# Maximum zone-centre phonon frequency without LO shift and transverse speed of sound of crystals of space group Imm2

Below are the maximum zone-centre phonon frequency without LO shift and transverse speed of sound of 16 crystals of space group Imm2. Each value was computed with PET-OMat-S in UPET.

```
crystal,"max. phonon at Γ, no LO shift (cm⁻¹)",transverse speed of sound (km/s)
Ga2InSb2As,232.49,2.22
TiAl2Cu,374.24,3.32
PtGe2Te2Se,245.79,1.57
VNiPd,236.02,2.74
Cu2GeTeS2,344.77,2.44
NbVO4,860.74,2.73
TaVP2,383.85,3.58
CrOsW2O12,967.24,4.05
HfVAsP,341.42,2.83
CoNiPt,220.12,2.59
CoNi2Pt2,248.22,2.39
AlIn4Sb4As,297.52,2.01
CoCuAg,219.66,2.01
Zn3TeSeS,265.70,2.30
TiNiPt,231.04,2.26
Ta5MoC3N3,754.69,3.55
```

The maximum zone-centre phonon frequency without LO shift is highest for CrOsW2O12 (967.24 cm⁻¹) and lowest for CoCuAg (219.66 cm⁻¹). With some exceptions, the crystals with higher transverse speeds of sound are also those with higher maximum zone-centre phonon frequencies without LO shift. The tendency does not hold for CoNiPt and AlIn4Sb4As. The transverse speed of sound of CoNiPt, 2.59 km/s, is higher than that of AlIn4Sb4As, 2.01 km/s, but its maximum zone-centre phonon frequency without LO shift, 220.12 cm⁻¹, is lower than the 297.52 cm⁻¹ of AlIn4Sb4As.

These calculations say nothing about whether each crystal can be made. Some of the crystals exist only on paper.